### Density, maximum atomic spin moment and mean nearest-neighbour distance of crystals of space group Pm-3m

PBEsol calculations in VASP supply the density, maximum atomic spin moment and mean nearest-neighbour distance for the 10 crystals of space group Pm-3m of this table. The mean atomic mass is derived from the formula alone.

<table>
<tr><th>crystal</th><th>density (g/cm³)</th><th>max. spin moment of an atom (μB)</th><th>mean atomic mass (u)</th><th>mean nearest-neighbour distance (Å)</th></tr>
<tr><td>Mg3VO4</td><td>4.2</td><td>2.4</td><td>23.48</td><td>2.1101</td></tr>
<tr><td>AlFe3Ge</td><td>5.7</td><td>2.0</td><td>53.43</td><td>2.3125</td></tr>
<tr><td>Mn4Te3Se</td><td>6.6</td><td>4.0</td><td>85.19</td><td>2.7727</td></tr>
<tr><td>Zr3VN4</td><td>7.0</td><td>1.5</td><td>47.58</td><td>2.2381</td></tr>
<tr><td>TiCo3C</td><td>7.7</td><td>0.2</td><td>47.34</td><td>2.0100</td></tr>
<tr><td>Fe4N</td><td>7.8</td><td>2.9</td><td>47.48</td><td>2.0031</td></tr>
<tr><td>Ce3InO</td><td>8.2</td><td>0.4</td><td>110.24</td><td>2.6050</td></tr>
<tr><td>Mn3PdN</td><td>8.2</td><td>2.8</td><td>57.05</td><td>2.0899</td></tr>
<tr><td>Fe13Ge3</td><td>8.8</td><td>2.4</td><td>58.99</td><td>2.4260</td></tr>
<tr><td>GdAg3B</td><td>9.3</td><td>6.8</td><td>98.33</td><td>2.4068</td></tr>
</table>

In most cases, a crystal with a higher mean atomic mass also has a larger mean nearest-neighbour distance. Fe4N has a higher mean atomic mass than Mg3VO4 (47.48 u against 23.48 u). Its mean nearest-neighbour distance, at 2.0031 Å, is nevertheless smaller than the 2.1101 Å of Mg3VO4. At 2.7727 Å, the mean nearest-neighbour distance of Mn4Te3Se is the largest in the table. That of Fe4N, at 2.0031 Å, is the smallest.